Calculated elastic constant C33 and elastic constant C12 of crystals of three elements

Using LAMMPS with EAM, I obtained the elastic constant C33 and elastic constant C12 of 12 crystals of three elements, listed in the table below.

```
crystal           C33 (GPa)  C12 (GPa)
CoPdPt (P3m1)         356.9      198.7
TiTaMo2 (P4mm)        276.5      155.4
CoNi6Cu (P4/mmm)      234.1      143.2
CoNi2Pd (P3m1)        245.4      134.3
FeCoPd (P3m1)         275.1      130.5
CoCuAg2 (P-6m2)       191.0      117.3
Fe2CoPd (R3m)         257.1      114.4
TiCuW (P4/nmm)        186.8      111.8
Fe2CoNi2 (R-3m)       298.3      110.0
CoNiPd (I4mm)         191.0       95.5
Ti2Cu2Ag (R3m)        170.2       79.5
TiAlCu (P3m1)         157.9       70.2
```

Crystals with a higher elastic constant C12 tend to have a higher elastic constant C33 as well, although the trend is not without exceptions. For CoNi6Cu and Fe2CoNi2, the trend is reversed: CoNi6Cu has the higher elastic constant C12 of the two (143.2 GPa and 110.0 GPa), but the elastic constant C33 of CoNi6Cu (234.1 GPa) is lower than that of Fe2CoNi2 (298.3 GPa). A similar elastic constant C12 does not imply a similar elastic constant C33, as TiCuW and Fe2CoNi2 show: their elastic constants C12 are 111.8 GPa and 110.0 GPa, their elastic constants C33 186.8 GPa and 298.3 GPa. I obtain the highest elastic constant C12 for CoPdPt, with 198.7 GPa, and the lowest for TiAlCu, with 70.2 GPa.